### Computed mean nearest-neighbour distance and lattice parameter b for crystals of space group P2 that contain oxygen

The table reports mean nearest-neighbour distance and lattice parameter b for 9 crystals of space group P2 that contain oxygen. These values were not measured but calculated, with PBEsol in the unnamed plane-wave code.

\begin{tabular}{lrr}
\hline
crystal & mean nearest-neighbour distance (Å) & b (Å) \\
\hline
SiGeO4 & 1.66 & 4.962 \\
Na6WSnO8 & 2.09 & 6.601 \\
LuTa2InO8 & 1.96 & 5.758 \\
Na6WGeO8 & 2.01 & 6.573 \\
Na6WPbO8 & 2.11 & 6.652 \\
Na6WSiO8 & 1.95 & 6.626 \\
SiSn2PbO8 & 1.91 & 5.668 \\
MgTa2SiO8 & 1.86 & 5.482 \\
MgHfTa2O8 & 1.95 & 5.694 \\
\hline
\end{tabular}

The largest mean nearest-neighbour distance in the table is found for Na6WPbO8 (2.11 Å), and the smallest mean nearest-neighbour distance for SiGeO4 (1.66 Å). A broad positive relation between mean nearest-neighbour distance and lattice parameter b is seen: the crystals with a larger mean nearest-neighbour distance mostly show a larger lattice parameter b.

The tendency does not hold for Na6WGeO8 and Na6WSiO8. With a mean nearest-neighbour distance of 2.01 Å, Na6WGeO8 exceeds Na6WSiO8 (1.95 Å), but its lattice parameter b, 6.573 Å, is smaller than that of Na6WSiO8, 6.626 Å. Along the series Na6WSiO8 1.95 Å, Na6WGeO8 2.01 Å, Na6WSnO8 2.09 Å, Na6WPbO8 2.11 Å, in which one element is replaced by the next member of its group, the mean nearest-neighbour distance rises at each step.